Calculated density of states near the Fermi level and work function of films with (11-20) faces

This table collects calculated density of states near the Fermi level and work function for 7 films with (11-20) faces, obtained with PBEsol in VASP 6.6.1.

| crystal | crystal structure | film | DOS within 0.2 eV of the Fermi level (states/eV per atom) | work function (eV) |
|---|---|---|---|---|
| PtTe2(11-20) | CdI2 type | 6.1 Å | 0.4 | 4.95 |
| MoC(11-20) | WC type | 8.7 Å | 0.5 | 4.33 |
| Al2GaCo2(11-20) | P3m1 | 4.0 Å | 1.1 | 4.51 |
| Au3Pd2Pt(11-20) | – | 8 Å, Pt at the surface | 1.1 | 5.35 |
| CoW(11-20) | WC type | 5.4 Å | 1.1 | 4.32 |
| CoNi(11-20) | WC type | 6.1 Å | 1.4 | 4.56 |
| RhMo(11-20) | WC type | 4.1 Å | 1.5 | 4.58 |

The table shows no clear relation between the work function and the density of states near the Fermi level. MoC(11-20) and CoW(11-20) have nearly the same work function (4.33 eV and 4.32 eV) but clearly different densities of states near the Fermi level (0.5 states/eV per atom and 1.1 states/eV per atom). The values of density of states near the Fermi level span from 1.5 states/eV per atom for RhMo(11-20) down to 0.4 states/eV per atom for PtTe2(11-20).